A table of point defects in crystals that contain nitrogen and their maximum shift of a host atom, defect formation energy and outward shift of the neighbours

This table covers 21 point defects in crystals that contain nitrogen. Its columns show the maximum shift of a host atom, defect formation energy and outward shift of the neighbours. Each value is the result of a calculation with PET-OMat-S, done in UPET 0.3.1.

| crystal | crystal structure | defect | max. shift of a host atom (Å) | defect formation energy (eV) | mean outward shift of neighbours (Å) |
|---|---|---|---|---|---|
| Al4PN3 | P3m1 | P-on-Al antisite (site 4 of 4), cell of 32 atoms | 0.62 | 0.702 | 0.62 |
| Ga4PN3 | P3m1 | Ga vacancy (site 2 of 4), cell of 31 atoms | 0.48 | 0.778 | 0.15 |
| Al2InN3 | P3m1 | Al vacancy (site 3 of 4), cell of 47 atoms | 0.30 | 8.666 | 0.22 |
| Al4GaInN6 | Cm | N vacancy (site 5 of 6), cell of 35 atoms | 0.24 | 2.005 | −0.05 |
| Si3Ge3N8 | Imm2 | N vacancy (site 1 of 4), cell of 27 atoms | 0.15 | 3.081 | 0.01 |
| Sc2AlN3 | I4/mmm | Al-on-Sc antisite, cell of 30 atoms | 0.14 | 1.638 | −0.08 |
| ZnGeN2 | R3m | Ge-on-Zn antisite, cell of 28 atoms | 0.14 | 0.881 | −0.12 |
| ScTiN2 | Pmmn | N vacancy (next to 2 Sc and 4 Ti), cell of 31 atoms | 0.14 | 3.405 | 0.10 |
| ZrHf2W3N6 | P-6 | Hf vacancy (site 2 of 2), cell of 35 atoms | 0.14 | 3.340 | 0.11 |
| ScAl2InN4 | P3m1 | Sc-on-Al antisite (site 2 of 2), cell of 32 atoms | 0.13 | −0.732 | 0.12 |
| Zr5C2N3 | R-3m | Zr vacancy (site 3 of 3), cell of 39 atoms | 0.11 | 3.635 | 0.11 |
| Ti2CN | P4/mmm | N vacancy, cell of 31 atoms | 0.09 | 2.802 | 0.09 |
| ScGaN2 | R-3m | N vacancy, cell of 27 atoms | 0.08 | 3.082 | 0.00 |
| Zr2HfN3 | P-3m1 | N vacancy (site 3 of 3), cell of 35 atoms | 0.08 | 3.223 | 0.07 |
| Zr3CN2 | P-3m1 | C vacancy, cell of 23 atoms | 0.07 | 1.655 | 0.07 |
| ZrHfCN | P4/mmm | Zr vacancy, cell of 31 atoms | 0.06 | 5.595 | 0.06 |
| AlGa3In2N6 | Pm | Al-on-Ga antisite (site 3 of 3), cell of 24 atoms | 0.06 | −1.714 | −0.05 |
| Zr2Hf2N3 | R3m | N vacancy (next to 3 Hf and 3 Zr), cell of 27 atoms | 0.05 | 3.302 | 0.03 |
| TaMoN2 | P-3m1 | N vacancy (site 2 of 2), cell of 31 atoms | 0.05 | 2.346 | 0.03 |
| Ti3TaN4 | P-3m1 | Ta-on-Ti antisite (site 2 of 2), cell of 32 atoms | 0.04 | 1.077 | 0.02 |
| ZrHf2TiN4 | Pmm2 | N vacancy (site 1 of 4), cell of 31 atoms | 0.04 | 3.620 | 0.03 |

At the top for defect formation energy stands the Al vacancy in Al2InN3, with 8.666 eV. At the bottom stands the Al-on-Ga antisite in AlGa3In2N6, with −1.714 eV. Knowing the defect formation energy of a crystal in this table tells you little about its outward shift of the neighbours. The defects are neutral. Their energies are for atoms exchanged with the pure elements.